**Lattice parameter a and density across crystals of space group I-43d**

Each row is one of 9 crystals of space group I-43d. The columns give lattice parameter a and density. Every value was calculated with SevenNet-l3i5, using SevenNet.

```
crystal,a (Å),density (g/cm³)
Si3N4,6.4870,3.413
Zn,5.7754,6.763
Ge3P4,8.2068,4.107
Zr3As4,8.1685,6.987
In,6.9025,6.957
Hf3N4,7.5990,8.954
Sn3N4,7.6013,6.233
Sn,6.9738,6.974
Ge3N4,6.8730,5.604
```

At the top of the density range is Hf3N4, with 8.954 g/cm³. At the bottom is Si3N4, with 3.413 g/cm³. Knowing the lattice parameter a of a crystal here says little about its density. The series Si3N4 3.413 g/cm³, Ge3N4 5.604 g/cm³, Sn3N4 6.233 g/cm³ changes one element, moving down its group. The density increases every time. By lattice parameter a, Ge3P4 and Zr3As4 are almost equal, at 8.2068 Å and 8.1685 Å. By density, they are not, at 4.107 g/cm³ and 6.987 g/cm³.